**Table of density, volume per atom and density of states near the Fermi level for crystals of three elements**

For 13 crystals of three elements I calculated the density, volume per atom and density of states near the Fermi level with r2SCAN, using VASP. The results are in the table below. The mean atomic mass is not a calculated result. It follows from the formula.

```
crystal   structure  density (g/cm³)  volume per atom (Å³)  DOS within 0.2 eV of the Fermi level (states/eV per atom)  mean atomic mass (u)
WMoC            R3m            13.02                 12.41                                                        0.5                  97.3
HfTiN        Pmn2_1             9.63                 13.82                                                        0.4                  80.1
NbPt2Mo          Pm            15.23                 15.78                                                        0.8                 144.8
NbWMo          P3m1            12.56                 16.42                                                        0.5                 124.2
Si3Sn2C3         Pm             4.37                 17.00                                                        0.2                  44.7
LaNiSi2        Cmcm             5.86                 17.97                                                        0.4                  63.4
SrCu2Ge2     I4/mmm             6.49                 18.43                                                        0.3                  72.0
Cu4TeSe5       I4/m             6.92                 18.63                                                        0.5                  77.7
Li2CdGe       P-6m2             4.42                 18.66                                                        0.5                  49.7
Ga4Sb3N       P-43m             5.80                 23.56                                                        0.4                  82.3
InAuSn         P3m1             9.88                 24.13                                                        0.4                 143.5
TlCu2Te2     I4/mmm             7.79                 25.02                                                        0.3                 117.3
Au2GeTe3       Imm2             7.72                 30.44                                                        0.2                 141.6
```

Where the density is higher, the mean atomic mass is usually higher too. One exception is WMoC: its density is higher than that of Au2GeTe3 (13.02 g/cm³ against 7.72 g/cm³), yet its mean atomic mass is lower (97.3 u against 141.6 u). Volume per atom: 30.44 Å³ for Au2GeTe3, 12.41 Å³ for WMoC. This is why Au2GeTe3 ends up less dense despite its heavier atoms. Density is mass per atom divided by volume per atom, and the volume ratio wins. Of all entries, NbPt2Mo has the highest density, at 15.23 g/cm³, and Si3Sn2C3 has the lowest, at 4.37 g/cm³. Mean density: 13.60 g/cm³ for the 3 crystals that contain molybdenum, 6.89 g/cm³ for all others.